The table lists maximum shift of a host atom, outward shift of the neighbours and maximum gap near the Fermi level for 6 point defects in crystals that contain carbon. All values were calculated with GFN1-xTB in tblite 0.8.0.

```
crystal	crystal structure	defect	max. shift of a host atom (Å)	mean outward shift of neighbours (Å)	max. gap near the Fermi level (eV)
SiC	Amm2	C vacancy (next to 2 C), +3% biaxial strain in the (001) plane, cell of 31 atoms	0.282	0.265	0.8
Si7SnC8	Cm	C vacancy (site 8 of 8), cell of 31 atoms	0.624	-0.083	0.3
Si4SnC5	R3m	C-on-Si antisite (site 3 of 4), cell of 40 atoms	0.302	-0.245	1.7
GeC7	P-43m	C-on-Ge antisite, cell of 64 atoms	0.250	-0.250	4.5
Si5SnC6	Cm	C-on-Si antisite (site 5 of 5), cell of 24 atoms	0.279	-0.262	1.4
GeC	P6_3mc	C-on-Ge antisite (site 1 of 3), cell of 36 atoms	0.374	-0.369	1.8
```

Sorting by maximum gap near the Fermi level brings out an inverse trend. A larger maximum gap near the Fermi level generally means a smaller outward shift of the neighbours. The tendency does not always hold. For the C vacancy in SiC, the maximum gap near the Fermi level is larger than for the C vacancy in Si7SnC8 (0.8 eV against 0.3 eV), and still its outward shift of the neighbours is larger (0.265 Å against −0.083 Å). The C-on-Ge antisite in GeC7 has the largest maximum gap near the Fermi level in the table, 4.5 eV. The C vacancy in Si7SnC8 has the smallest, 0.3 eV. Split the table into the 3 crystals that contain tin and the rest. The mean maximum gap near the Fermi level is 1.1 eV in the first group and 2.4 eV in the second.